Table of computed formation energy, density and mean nearest-neighbour distance for crystals that contain antimony

The following table presents the formation energy, density and mean nearest-neighbour distance of 8 crystals that contain antimony, as calculated with PET-MAD-S 1.6 using UPET.

```
crystal	structure	formation energy (eV/atom)	density (g/cm³)	mean nearest-neighbour distance (Å)
Al4Sb3As	P3m1	-0.31	4.084	2.595
Al2GaInSbAs5	Cm	-0.28	4.805	2.495
InAlSb2	F-43m	-0.24	4.977	2.718
In2BiSb	R3m	-0.16	6.358	2.857
In2Au2PdSb	P-4m2	-0.12	10.485	2.796
AlBSbN	P3m1	-0.09	4.809	1.987
Sb3Se2	P-42_1m	0.07	5.906	2.624
GeSn2Sb	Cm	0.18	6.889	2.811
```

As a rule, though with some deviations, the crystals whose density is higher are also those whose mean nearest-neighbour distance is larger. In2Au2PdSb and In2BiSb do not follow the tendency. The density is 10.485 g/cm³ for In2Au2PdSb and 6.358 g/cm³ for In2BiSb, so higher for In2Au2PdSb, while the mean nearest-neighbour distance of In2Au2PdSb (2.796 Å) is smaller than that of In2BiSb (2.857 Å).

In the comparison of AlBSbN with Al4Sb3As, the expected relation is again not observed: AlBSbN shows the higher density (4.809 g/cm³ versus 4.084 g/cm³), and yet its mean nearest-neighbour distance of 1.987 Å is smaller than the value of 2.595 Å for Al4Sb3As. The density ranges from 4.084 g/cm³ for Al4Sb3As to 10.485 g/cm³ for In2Au2PdSb. Among the crystals in the table, 4 contain aluminium. Their mean density is 4.669 g/cm³, compared with 7.409 g/cm³ for the remainder. With densities of 4.805 g/cm³ and 4.809 g/cm³, Al2GaInSbAs5 and AlBSbN are nearly alike in this respect. Their mean nearest-neighbour distances, however, are 2.495 Å and 1.987 Å respectively.